### Results for crystals that contain gallium: band gap and density

VASP was used with r2SCAN to calculate the band gap and density of 8 crystals that contain gallium. The table gives the results.

\begin{tabular}{lrrr}
\hline
crystal & structure & band gap (eV) & density (g/cm³) \\
\hline
Sc4GaN5 & R3m & 2.8 & 3.806 \\
AlGaAg2S4 & I-4 & 2.0 & 4.290 \\
BaAlGa & P-6m2 & 0.0 & 4.321 \\
Sc4AlGa2BN8 & P1 & 1.9 & 4.443 \\
AlGa2InSb4 & P-42m & 0.5 & 5.220 \\
AlGa2BSb4 & Cm & 0.2 & 5.278 \\
GaAlAs2 & R-3m & 0.0 & 5.483 \\
LiGa2Ni & Heusler & 0.0 & 6.838 \\
\hline
\end{tabular}

The density tends to fall as the band gap rises. It is mostly lower where the band gap is larger. AlGa2InSb4 and BaAlGa break the tendency. With 0.5 eV, the band gap of AlGa2InSb4 is larger than the 0.0 eV of BaAlGa. Its density, 5.220 g/cm³, is higher than the 4.321 g/cm³ of BaAlGa. For LiGa2Ni, the density is 6.838 g/cm³. No other crystal here reaches that. At the other end stands Sc4GaN5, with 3.806 g/cm³.